# Results for germanium vacancies in crystals that contain carbon: outward shift of the neighbours, density of states near the Fermi level and defect formation energy

Here we report calculated outward shift of the neighbours, density of states near the Fermi level and defect formation energy for 8 germanium vacancies in crystals that contain carbon. All values come from r2SCAN calculations run in VASP 6.6.1.

```
crystal     crystal structure                                       defect  mean outward shift of neighbours (Å)  DOS within 0.4 eV of the Fermi level (states/eV per atom)  defect formation energy (eV)
Si4Ge2SnC3               P3m1   Ge vacancy (3-fold site), cell of 29 atoms                                 -0.43                                                       0.13                        -0.296
Si4GeC3                  Amm2                 Ge vacancy, cell of 31 atoms                                 -0.26                                                       0.09                        -0.781
Si5Ge2SnC4                 Cm  Ge vacancy (next to 4 Si), cell of 23 atoms                                 -0.25                                                       0.12                         0.722
Si2GeSnC2                  Cm                 Ge vacancy, cell of 35 atoms                                 -0.21                                                       0.10                         1.387
Si4Ge3C                   R3m   Ge vacancy (site 2 of 3), cell of 31 atoms                                 -0.13                                                       0.15                         3.123
Ge3C                      R3m   Ge vacancy (next to 1 C), cell of 27 atoms                                  0.10                                                       0.14                         0.225
Ge2PbC3                  P3m1   Ge vacancy (site 2 of 2), cell of 23 atoms                                  0.11                                                       0.27                         3.875
Ge7C                    P-43m   Ge vacancy (next to 1 C), cell of 31 atoms                                  0.38                                                       0.23                         2.248
```

Of all the entries, the Ge vacancy in Ge7C reaches the largest outward shift of the neighbours (0.38 Å), while the Ge vacancy in Si4Ge2SnC3 has the smallest outward shift of the neighbours (-0.43 Å). Broadly, where the outward shift of the neighbours is larger, the density of states near the Fermi level is higher too. One departure concerns the Ge vacancy in Si2GeSnC2 and the Ge vacancy in Si4Ge2SnC3. With -0.21 Å, the Ge vacancy in Si2GeSnC2 has a larger outward shift of the neighbours than the Ge vacancy in Si4Ge2SnC3 with -0.43 Å, but its density of states near the Fermi level is lower: 0.10 states/eV per atom compared with 0.13 states/eV per atom. Splitting the table, we find a mean outward shift of the neighbours of -0.26 Å for the 5 crystals that contain silicon and of 0.20 Å for all others.